### Point defects in crystals that contain arsenic: calculated change in volume per atom and distance to the site's neighbours

For 9 point defects in crystals that contain arsenic, the change in volume per atom and distance to the site's neighbours listed here were calculated with rev-vdW-DF2, using CP2K 2026.2.

| crystal | crystal structure | defect | change in volume (%) | mean distance to neighbours (Å) |
|---|---|---|---|---|
| InAs | zinc blende | 12.5% Pb | 2.948 | 2.80 |
| Cu3AsSe4 | I-42m | Bi-doped, cell of 32 atoms | 2.081 | 2.77 |
| Al3In2As5 | Imm2 | Se-doped, cell of 30 atoms | 1.289 | 2.68 |
| Ru2BiAsO6 | R3 | Mg-doped, cell of 40 atoms | −0.811 | 2.18 |
| Al2Ga3SbAs4 | R3m | 25% Se | 2.318 | 2.54 |
| AlAs | zinc blende | Cl-doped, cell of 54 atoms | 0.350 | 2.66 |
| CuAsS | Pnma | 25% P | −2.639 | 2.34 |
| AlGaInAs3 | Imm2 | 6.67% Se | 1.288 | 2.68 |
| GaAs | zinc blende | 25% Si | −1.360 | 2.43 |

As a rule, the distance to the site's neighbours tends to be larger where the change in volume per atom is larger. Against this tendency, Al2Ga3SbAs4 with 25% Se has a larger change in volume per atom than AlGaInAs3 with 6.67% Se (2.318 % against 1.288 %) but a smaller distance to the site's neighbours (2.54 Å against 2.68 Å).

Between CuAsS with 25% P and InAs with 12.5% Pb lies the full spread in change in volume per atom, from −2.639 % to 2.948 %. Splitting the table, the 3 crystals that contain indium average 1.842 % in change in volume per atom, and the rest −0.010 %.